Using PySCF and PBEsol, we determined the net spin moment per atom and degree of spin polarisation near the Fermi level of 7 crystals of two elements. The table summarizes these results.

```
crystal,structure,net moment per atom (μB),degree of spin polarisation (%)
SmH2,fluorite,1.99,96.58
ErGa2,P6/mmm,0.91,84.32
CoNi,Fd-3m,1.14,73.67
CoAg,WC type,0.86,71.46
FePd,R-3m,1.62,65.95
FeNi,WC type,1.59,52.59
GaFe3,Fm-3m,1.53,42.90
```

The extremes of the net spin moment per atom were 1.99 μB for SmH2 and 0.86 μB for CoAg. The net spin moment per atom and the degree of spin polarisation near the Fermi level did not follow each other in any evident way. The mean net spin moment per atom was 1.58 μB among the 3 crystals that contain iron and 1.23 μB among the others.